### Crystals of space group P4mm that contain germanium: lattice parameter a and density

Calculations with MACE-MPA-0 in MACE gave the lattice parameter a and density of the 9 crystals of space group P4mm that contain germanium listed here.

| crystal | a (Å) | density (g/cm³) |
|---|---|---|
| Zr2Ge2TeO | 3.5328 | 6.990 |
| Zr2Ge2SO | 3.4888 | 6.427 |
| Zr2Ge2SeO | 3.5156 | 6.743 |
| Zn2GeSbP | 3.9395 | 5.260 |
| TiGeO3 | 3.7824 | 4.158 |
| PtRuSiGe | 2.9118 | 11.351 |
| WMoSi3Ge | 3.2405 | 8.651 |
| PdRuSiGe | 2.9242 | 8.843 |
| Ge2Sn2TeO | 3.6440 | 6.173 |

The calculated lattice parameter a was largest for Zn2GeSbP (3.9395 Å) and smallest for PtRuSiGe (2.9118 Å). Crystals with a higher density mostly had a smaller lattice parameter a. Against this tendency, the lattice parameter a of Zr2Ge2TeO (3.5328 Å) was larger than that of Zr2Ge2SO (3.4888 Å), even though its density was higher (6.990 g/cm³ against 6.427 g/cm³). The 3 crystals that contain silicon had a mean lattice parameter a of 3.0255 Å, the others one of 3.6505 Å.